The table lists the band gap and effective electron mass of 13 crystals that contain selenium, calculated with LAK in VASP 6.6.1. Structural relaxation was carried out earlier with a separate method, PBEsol. The mean atomic mass follows from the formula alone and does not come from the calculations.

| crystal | structure | mean atomic mass (u) | band gap (eV) | electron mass (mₑ) |
|---|---|---|---|---|
| Li2Se | antifluorite | 30.95 | 3.8 | 0.379 |
| Li8SeO3 | Pm-3m | 15.21 | 3.8 | 0.608 |
| Na2MgSe2 | Ibam | 45.65 | 3.2 | 0.255 |
| Zn3Be3Se5S | P3m1 | 54.17 | 3.2 | 0.299 |
| CaLi4Se2I2 | P4/mmm | 53.29 | 2.9 | 0.619 |
| MgCd5SeS5 | P3m1 | 68.80 | 1.9 | 0.198 |
| Mn3Se2S | C2/m | 59.14 | 1.6 | 1.181 |
| MnZn4Se5 | R3m | 71.13 | 1.4 | 0.152 |
| TiSnSe4 | P222_1 | 80.41 | 1.3 | 0.596 |
| ZrHf3Se8 | P-4m2 | 104.87 | 0.7 | 0.470 |
| WSe3 | P4/ncc | 105.19 | 0.7 | 0.396 |
| HfTiSe4 | Pc | 90.37 | 0.6 | 0.850 |
| LuVSe4 | I4_1/amd | 90.30 | 0.6 | 0.574 |

The mean atomic mass mostly decreases as the band gap increases, so a larger band gap usually means a lower mean atomic mass. ZrHf3Se8 and LuVSe4 run against this tendency. ZrHf3Se8 has the larger band gap of the two (0.7 eV against 0.6 eV), yet its mean atomic mass is higher (104.87 u against 90.30 u). The comparison of WSe3 with HfTiSe4 also departs from the tendency. The band gap is 0.7 eV for WSe3 and 0.6 eV for HfTiSe4, so it is larger for WSe3. The mean atomic mass of WSe3, 105.19 u, is nonetheless higher than the 90.37 u obtained for HfTiSe4. A mean band gap of 3.5 eV is found for the 3 crystals that contain lithium, while the other crystals average 1.5 eV.